Calculated maximum shift of a host atom and outward shift of the neighbours of gallium vacancies

We ran SevenNet-l3i5 calculations in SevenNet 0.13.0 for 13 gallium vacancies and report their maximum shift of a host atom and outward shift of the neighbours in the following table.

| crystal | crystal structure | defect | max. shift of a host atom (Å) | mean outward shift of neighbours (Å) |
|---|---|---|---|---|
| Al3Ga5As8 | P3m1 | Ga vacancy (site 4 of 5), cell of 47 atoms | 0.32 | -0.279 |
| AlGa4Sb5 | Imm2 | Ga vacancy (site 1 of 2), cell of 29 atoms | 0.26 | -0.257 |
| Ga3B4As7 | R3m | Ga vacancy (site 1 of 3), cell of 41 atoms | 0.32 | -0.235 |
| AlGaInAs3 | Imm2 | Ga vacancy, cell of 29 atoms | 0.26 | -0.221 |
| Al4Ga | C2/m | Ga vacancy, cell of 34 atoms | 0.39 | -0.084 |
| Ga4AsP3 | R-3m | Ga vacancy (next to 1 Ga and 3 P), cell of 31 atoms | 0.18 | -0.049 |
| Ti4AlGaC2 | P-6m2 | Ga vacancy, cell of 31 atoms | 0.04 | 0.008 |
| Ga3PO7 | R3m | Ga vacancy, cell of 32 atoms | 0.28 | 0.112 |
| GaCuO2 | P6_3/mmc | Ga vacancy, cell of 31 atoms | 0.19 | 0.114 |
| GaN | rock salt | Ga vacancy, cell of 31 atoms | 0.15 | 0.146 |
| Ga3AlN4 | P3m1 | Ga vacancy (site 3 of 3), cell of 31 atoms | 0.19 | 0.185 |
| AlGaIn2N4 | Pm | Ga vacancy, cell of 31 atoms | 0.42 | 0.320 |
| GaInAsN | P3m1 | Ga vacancy (site 1 of 3), cell of 35 atoms | 0.58 | 0.369 |

The Ga vacancy in GaInAsN has the largest maximum shift of a host atom in the table, 0.58 Å, and the Ga vacancy in Ti4AlGaC2 the smallest, 0.04 Å. No clear tendency links the outward shift of the neighbours to the maximum shift of a host atom in this table. The mean maximum shift of a host atom is 0.42 Å among the 3 crystals that contain indium and 0.23 Å among all others.